Computed minimum direct gap and ionisation energy of films that contain cadmium

The table lists minimum direct gap and ionisation energy for 8 films that contain cadmium. I calculated every value with PBEsol, running Quantum ESPRESSO.

| crystal | crystal structure | film | minimum direct gap (eV) | ionisation energy (eV) |
|---|---|---|---|---|
| BaCdAsF(100) | P4/nmm | 13.1 Å | 0.960 | 3.553 |
| Cd3Te2S(110) | – | 14 Å, S at the surface | 0.820 | 5.349 |
| Cd2TeS(11-20) | – | 8 Å, Te at the surface | 1.842 | 5.644 |
| MgZn3CdSe5(100) | Imm2 | 8.2 Å | 1.752 | 5.733 |
| CdO(110) | – | 9 Å, Cd at the surface | 0.489 | 5.742 |
| MgCd3Se2S2(010) | Cm | 6.3 Å | 1.879 | 5.868 |
| CdZnS2(11-20) | – | 8 Å, S at the surface | 2.132 | 6.135 |
| MgZn3Cd2S6(10-10) | P31m | 11.7 Å | 2.227 | 6.182 |

Broadly speaking, a crystal with a larger minimum direct gap also has a higher ionisation energy, but the pattern is not strict. Compare BaCdAsF(100) with CdO(110). The minimum direct gap of BaCdAsF(100) is larger (0.960 eV against 0.489 eV), and still its ionisation energy of 3.553 eV is lower than that of CdO(110), which is 5.742 eV. The largest minimum direct gap belongs to MgZn3Cd2S6(10-10) (2.227 eV), while CdO(110) has the smallest (0.489 eV).